# Formation energy, density and volume per atom of crystals that contain platinum, calculated values

Using GPAW with PBE+D3(BJ), the formation energy, density and volume per atom were calculated for 17 crystals that contain platinum, and the results are collected below. The mean atomic mass is not a calculated result but follows directly from the chemical formula. Whether all of these crystals can be made is not addressed by calculations of this type, and some of them are purely hypothetical.

| crystal | formation energy (eV/atom) | density (g/cm³) | volume per atom (Å³) | mean atomic mass (u) |
|---|---|---|---|---|
| PtAs2 (CdI2 type) | -0.180 | 10.6 | 18.0 | 115.0 |
| PtP2 (CdI2 type) | -0.266 | 9.8 | 14.5 | 85.7 |
| Pt3Se5S (P3m1) | -0.379 | 9.7 | 19.3 | 112.5 |
| Pt2Se3S (P3m1) | -0.385 | 9.6 | 19.0 | 109.9 |
| HfPtTe2Se2 (Pm) | -0.644 | 8.9 | 24.4 | 131.1 |
| TaPtSe4 (P2/m) | -0.445 | 8.8 | 21.7 | 115.3 |
| HfPtSe4 (P2/m) | -0.758 | 8.5 | 22.4 | 114.9 |
| ZrPt3Se8 (P-3m1) | -0.523 | 8.5 | 21.3 | 109.0 |
| TiPtTe4 (C2/m) | -0.430 | 8.2 | 25.4 | 125.6 |
| TaPtAs2Cl2 (Pm) | -0.450 | 8.0 | 20.7 | 99.5 |
| HfPtSe2S2 (C2/m) | -0.895 | 7.8 | 21.1 | 99.3 |
| PtSnSe4 (P2/m) | -0.387 | 7.8 | 22.4 | 104.9 |
| ZrPtSe4 (P2/m) | -0.760 | 7.5 | 22.1 | 100.4 |
| PtSn2Se6 (P-3m1) | -0.367 | 7.1 | 23.5 | 100.7 |
| ZrPtSe2S2 (C2/m) | -0.888 | 6.7 | 20.9 | 84.7 |
| TiPtSe2S2 (C2/m) | -0.763 | 6.6 | 19.4 | 77.5 |
| ZrPtP2F2 (Pm) | -1.557 | 6.0 | 17.9 | 64.4 |

A higher formation energy is, for the most part, accompanied by a higher density. The tendency does not hold for PtSn2Se6 compared with HfPtTe2Se2. Although the formation energy of PtSn2Se6 is higher, -0.367 eV/atom as opposed to -0.644 eV/atom, its density of 7.1 g/cm³ is lower than the 8.9 g/cm³ of HfPtTe2Se2.

A further exception concerns PtSnSe4 and HfPtSe4. PtSnSe4 has the higher formation energy (-0.387 eV/atom against -0.758 eV/atom), yet its density (7.8 g/cm³) is lower than that of HfPtSe4 (8.5 g/cm³). Separating the table into the 4 crystals that contain zirconium and the rest gives mean values of density of 7.2 g/cm³ and 8.6 g/cm³, respectively.